## Calculated lattice parameter a, formation energy and density of states near the Fermi level of crystals with the Heusler structure

This table gives lattice parameter a, formation energy and density of states near the Fermi level for 8 crystals with the Heusler structure. The values are not measured. They were calculated with r2SCAN, using VASP 6.6.1.

```
crystal  a (Å)  formation energy (eV/atom)  DOS within 0.2 eV of the Fermi level (states/eV per atom)
Li2LuMg  7.044                      0.1051                                                       1.02
FeCo2Pt  5.870                     -0.1167                                                       0.78
TiAlFe2  5.793                     -0.2798                                                       0.78
Li2MgIn  6.641                     -0.2848                                                       0.28
LiIr2Sn  6.171                     -0.3261                                                       0.24
InCuPd2  6.261                     -0.4165                                                       0.39
Li2LaIn  7.116                     -0.4205                                                       0.22
LiGa2Pt  6.104                     -0.6575                                                       0.22
```

- Li2LaIn has the largest lattice parameter a, 7.116 Å. TiAlFe2 has the smallest, 5.793 Å.
- Knowing the lattice parameter a of a crystal in this table does not tell us much about its density of states near the Fermi level.
- If we take the 5 crystals that contain lithium, their average lattice parameter a is 6.615 Å. The remaining crystals average 5.975 Å.